Listed here are effective electron mass and density for 7 crystals that contain indium. They were obtained from calculations with SIESTA at the BLYP level. The mean atomic mass requires no calculation beyond the formula of each crystal.

| crystal | structure | electron mass (mₑ) | mean atomic mass (u) | density (g/cm³) |
|---|---|---|---|---|
| InF3 | ReO3 type | 0.38 | 43 | 3.79 |
| Sc4AlInN6 | C2/m | 0.52 | 34 | 4.79 |
| YAl2Ga4InN8 | Cm | 0.19 | 41 | 5.08 |
| Al2GaIn3Cu6O12 | P-31m | 0.45 | 43 | 5.51 |
| AlGa2In3Cu6O12 | P-31m | 0.42 | 45 | 5.64 |
| MgZnIn4O8 | F-43m | 0.18 | 48 | 5.76 |
| ScInN2 | Cm | 0.18 | 47 | 6.05 |

Crystals with a higher mean atomic mass tend to have a smaller effective electron mass, though not in every case. AlGa2In3Cu6O12 and YAl2Ga4InN8 do not follow this tendency. AlGa2In3Cu6O12 has the higher mean atomic mass (45 u against 41 u), but its effective electron mass (0.42 mₑ) is larger than that of YAl2Ga4InN8 (0.19 mₑ). The 4 crystals that contain aluminium have a mean effective electron mass of 0.40 mₑ. For the others the mean is 0.25 mₑ.

These calculations do not establish whether all of these crystals can be made. Some exist only on paper.